# Calculated longitudinal speed of sound and transverse speed of sound for crystals that contain lead

Each row of the table is one of 10 crystals that contain lead, and the columns give the longitudinal speed of sound and transverse speed of sound. These numbers were not measured but calculated, with PBE in CP2K.

| crystal | longitudinal speed of sound (km/s) | transverse speed of sound (km/s) |
|---|---|---|
| Sc3PbB (Pm-3m) | 5.38 | 3.39 |
| TiSnPb2O6 (P4/mmm) | 5.56 | 3.12 |
| SrPbF4 (R-3m) | 4.18 | 2.17 |
| PbS (rock salt) | 3.60 | 2.06 |
| Ge3Pb (C2/m) | 3.54 | 1.99 |
| SiSn2Pb (R3m) | 3.34 | 1.87 |
| GeSn2Pb (Pmm2) | 3.12 | 1.75 |
| Li2InPb (P4/mmm) | 2.81 | 1.53 |
| CsPbBr3 (cubic perovskite) | 2.59 | 1.38 |
| CsPbI3 (cubic perovskite) | 2.31 | 1.24 |

The transverse speed of sound and the longitudinal speed of sound tend to go together here. In most cases, a crystal whose transverse speed of sound is higher also has a longitudinal speed of sound that is higher, although there can be exceptions. One exception is given by Sc3PbB and TiSnPb2O6, with values of transverse speed of sound of 3.39 km/s and 3.12 km/s and values of longitudinal speed of sound of 5.38 km/s and 5.56 km/s. Here the crystal with the higher transverse speed of sound, Sc3PbB, has the lower longitudinal speed of sound. Of all the crystals in the table, Sc3PbB has the highest transverse speed of sound, at 3.39 km/s, and CsPbI3 has the lowest transverse speed of sound, at 1.24 km/s.